Listed here are 6 crystals that contain oxygen with their minimum direct gap and electronic permittivity. The values were calculated with PBEsol, using Quantum ESPRESSO 7.5. The calculations start from structures relaxed beforehand with PBE. The mean atomic mass is not a calculated result but follows directly from the formula.

```
crystal           structure  minimum direct gap (eV)  electronic relative permittivity  mean atomic mass (u)
BaZrO3     cubic perovskite                    3.321                             4.941                  55.3
AlGaIn2O6             P-6m2                    1.861                             4.390                  42.2
RbKHgO2                I4mm                    2.022                             3.055                  71.4
HfSnO4                P-4m2                    1.814                             5.311                  60.2
ZrSiO4                I-4m2                    3.436                             4.152                  30.6
PbZrO3     cubic perovskite                    2.360                             6.963                  69.3
```

Within this set, knowing the electronic permittivity of a crystal says little about its minimum direct gap. The electronic permittivity ranges from 3.055 for RbKHgO2 to 6.963 for PbZrO3. The 3 crystals that contain zirconium have a mean electronic permittivity of 5.352, against 4.252 for the others.